The table below lists the band gap, volume per atom and density of 13 crystals of space group Imm2, as calculated with r2SCAN in VASP.

```
crystal,band gap (eV),volume per atom (Å³),density (g/cm³)
LiNO2,2.4,9.93,2.21
Ti2NbCN2,0.0,10.16,6.23
Si4SnC5,1.2,11.31,4.27
Hf2Ta2NbC5,0.0,11.63,12.44
NaNO2,2.8,12.79,2.24
Mg4Cd3O7,1.7,13.60,4.77
NbMo,0.0,16.70,9.39
Zn2BeS3,3.5,17.71,3.69
KNO2,2.9,18.32,1.93
Al5AsP4,1.8,20.93,2.65
Ga2InSb2P,0.6,27.75,5.27
GeSb2Te2S2,0.0,28.76,5.24
GeSn2Pb3,0.0,36.32,7.10
```

A larger band gap is usually accompanied by a lower density in this table. An exception is Zn2BeS3 compared with LiNO2. Its band gap is larger: 3.5 eV versus 2.4 eV. Its density is higher: 3.69 g/cm³ versus 2.21 g/cm³. No monotonic trend in the density appears down the group in the series LiNO2 2.21 g/cm³, NaNO2 2.24 g/cm³, KNO2 1.93 g/cm³.